**Computed minimum direct gap and density for crystals of space group P4/mmm**

For this sheet I ran r2SCAN calculations in the unnamed code on 14 crystals of space group P4/mmm. The table gives the resulting minimum direct gap and density.

| crystal | minimum direct gap (eV) | density (g/cm³) |
|---|---|---|
| LaLu2YO6 | 1.44 | 7.595 |
| LuAl2InO6 | 0.35 | 7.463 |
| Zn3CdO4 | 2.17 | 7.236 |
| SrHfAl2O6 | 3.25 | 6.938 |
| Ba2SrSn3O9 | 2.36 | 6.889 |
| Ba2NaTa3O10 | 2.93 | 6.849 |
| Ba4Zr3HfO12 | 3.97 | 6.696 |
| Sr2TiPbO6 | 1.54 | 6.459 |
| CsKNb2O6 | 1.86 | 5.634 |
| RbZn4As3 | 0.29 | 5.293 |
| Y2ScAlO6 | 2.93 | 5.060 |
| MgCdS2 | 2.03 | 4.355 |
| SrMgO2 | 2.70 | 4.280 |
| NaCa2V3O10 | 0.94 | 3.625 |

I looked for a connection between the density and the minimum direct gap but see none that is clear. In this table LaLu2YO6 has the highest density, 7.595 g/cm³, and NaCa2V3O10 the lowest, 3.625 g/cm³.

Calculations of this kind do not show whether all of these crystals can be made, and some exist only on paper.